For 8 films with (0001) faces, the work function and mean nearest-neighbour distance were calculated with revPBE, using SIESTA, and the results are collected in the following table.

| crystal | crystal structure | film | work function (eV) | mean nearest-neighbour distance (Å) |
|---|---|---|---|---|
| CoCu2(0001) | P-3m1 | 12.7 Å | 4.7 | 2.5414 |
| Rh(0001) | hcp | 6.6 Å | 4.9 | 2.6924 |
| SnSb(0001) | – | 7 Å, Sn at the surface | 4.2 | 2.9428 |
| Ag2Au(0001) | CdI2 type | 7.2 Å | 4.4 | 2.9697 |
| LiPb(0001) | – | 12 Å, Li at the surface | 2.4 | 3.1527 |
| Pb(0001) | – | 12 Å, Pb at the surface | 3.4 | 3.5067 |
| NaPb(0001) | – | 12 Å, Na at the surface | 2.2 | 3.5386 |
| InPb(0001) | – | 12 Å, In at the surface | 3.7 | 3.5386 |

The work function and the mean nearest-neighbour distance tend to move in opposite directions: where the work function is larger, the mean nearest-neighbour distance is usually smaller. Compare InPb(0001) with LiPb(0001). The work function is larger for InPb(0001) (3.7 eV, against 2.4 eV), while the mean nearest-neighbour distance of InPb(0001) is larger (3.5386 Å, against 3.1527 Å).